# Calculated band gaps of crystals of space group Pnma that contain selenium

The following table gathers calculated band gaps for 8 crystals of space group Pnma that contain selenium. The calculations were performed in Quantum ESPRESSO at the PBE level. The mean atomic mass requires no calculation, being determined by the composition.

```
crystal	mean atomic mass (u)	band gap (eV)
BiSeI	138.28	1.57
Bi2Se3	130.97	0.94
CuSbSe2	85.81	0.54
Sc2Se3	65.37	0.23
TiSe	63.42	0.00
BaSeO4	46.72	3.84
CaSeO3	33.41	4.19
SeO3	31.74	0.62
```

Knowing the band gap of a crystal in this set would tell one little about its mean atomic mass. The extremes of band gap are found in CaSeO3 (4.19 eV) and TiSe (0.00 eV).